# Computed ionisation energy, band gap and electron affinity of selected films that contain lead

Listed below are the ionisation energy, band gap and electron affinity of 13 films that contain lead. All values were obtained from rev-vdW-DF2 calculations in VASP 6.6.1.

\begin{tabular}{lrrrr}
\hline
crystal & film & ionisation energy (eV) & band gap (eV) & electron affinity (eV) \\
\hline
Pb2BrCl3(001) & 9 Å, Br at the surface & 6.8 & 3.1 & 3.673 \\
Pb2Cl3F(001) & 9 Å, F at the surface & 6.6 & 3.8 & 2.781 \\
PbSe(110) & 13 Å, Pb at the surface & 4.9 & 0.8 & 4.067 \\
MgSn2PbS4(110) & 12 Å, Mg at the surface & 4.4 & 1.1 & 3.386 \\
SnPb2Se3(110) & 13 Å, Sn at the surface & 5.1 & 0.7 & 4.397 \\
PbCl2(001) & 9 Å, Cl at the surface & 6.9 & 3.3 & 3.587 \\
GePbTe2(100) & 12 Å, Pb at the surface & 4.1 & 0.4 & 3.676 \\
PbSnS2(110) & 12 Å, Pb at the surface & 4.3 & 1.0 & 3.333 \\
CdPb2Se3(110) & 13 Å, Cd at the surface & 5.3 & 0.2 & 5.099 \\
ZnPbS2(110) & 8 Å, Zn at the surface & 5.7 & 0.5 & 5.292 \\
GePb2Se3(110) & 13 Å, Ge at the surface & 5.4 & 0.5 & 4.935 \\
GePbS2(110) & 8 Å, Ge at the surface & 5.5 & 0.8 & 4.709 \\
PbS(110) & 8 Å, Pb at the surface & 4.8 & 1.3 & 3.563 \\
\hline
\end{tabular}

The largest band gap in the table is found for Pb2Cl3F(001), with 3.8 eV. The smallest band gap is that of CdPb2Se3(110), with 0.2 eV. For most pairs of crystals in the table, the one with the larger electron affinity has the smaller band gap. An exception is Pb2BrCl3(001): its electron affinity is larger than that of PbSnS2(110) (3.673 eV against 3.333 eV), yet its band gap is larger (3.1 eV against 1.0 eV). Likewise, the electron affinity of GePbS2(110) (4.709 eV) is larger than that of GePbTe2(100) (3.676 eV), while the band gap of GePbS2(110) (0.8 eV) is larger than that of GePbTe2(100) (0.4 eV). For PbCl2(001) and PbS(110), the electron affinity differs only slightly (3.587 eV against 3.563 eV), whereas the band gap differs considerably (3.3 eV against 1.3 eV). Averaged over the 3 crystals that contain chlorine, the band gap is 3.4 eV, while the other crystals give a mean of 0.7 eV.